Calculated mean nearest-neighbour distance and density of crystals that contain magnesium

The table lists the mean nearest-neighbour distance and density of 16 crystals that contain magnesium, calculated with PET-OMat-S+D3(BJ) in UPET 0.3.1. The mean atomic mass comes from the formula, not from the calculations.

```
crystal             mean atomic mass (u)  mean nearest-neighbour distance (Å)  density (g/cm³)
MgB2C2 (P-3m1)                      14.0                               1.7871              3.2
BaMgFeH6 (F-43m)                    24.8                               1.8138              3.9
MgZnSiGeO6 (R3)                     28.6                               1.8538              5.0
MgZnO2 (P-4m2)                      30.4                               1.9778              4.2
MgZn4O5 (I-4m2)                     36.6                               1.9844              5.0
MgF2 (Pa-3)                         20.8                               2.0308              3.4
NaMgF3 (Pnma)                       20.9                               2.0539              3.0
Mg5ZnO6 (C2/m)                      23.6                               2.1018              4.1
La2MgO4 (I4/mmm)                    52.3                               2.1260              6.4
MgSn3O4 (I4mm)                      55.6                               2.1400              5.4
K4Mg3NiF12 (Im-3m)                  25.8                               2.1726              3.3
K2MgNiF6 (P4/mmm)                   27.5                               2.1746              3.5
MgZnCdS3 (P3m1)                     49.7                               2.4003              3.7
Mg3HgTe2S2 (P3m1)                   74.1                               2.5615              4.4
Mg3CdTe4 (P-43m)                    87.0                               2.7832              4.3
Mg2PbBr6 (R3m)                      81.7                               2.8064              4.7
```

In the table, the largest mean nearest-neighbour distance belongs to Mg2PbBr6 (2.8064 Å) and the smallest mean nearest-neighbour distance to MgB2C2 (1.7871 Å). On the whole, the mean atomic mass rises with the mean nearest-neighbour distance, though not in every case. A counterexample is NaMgF3, whose mean nearest-neighbour distance of 2.0539 Å is larger than the 1.8538 Å of MgZnSiGeO6, while its mean atomic mass, 20.9 u, is lower than the 28.6 u found for MgZnSiGeO6. Mg5ZnO6 and MgSn3O4 have nearly the same mean nearest-neighbour distance, 2.1018 Å and 2.1400 Å, but clearly different values of mean atomic mass, 23.6 u and 55.6 u.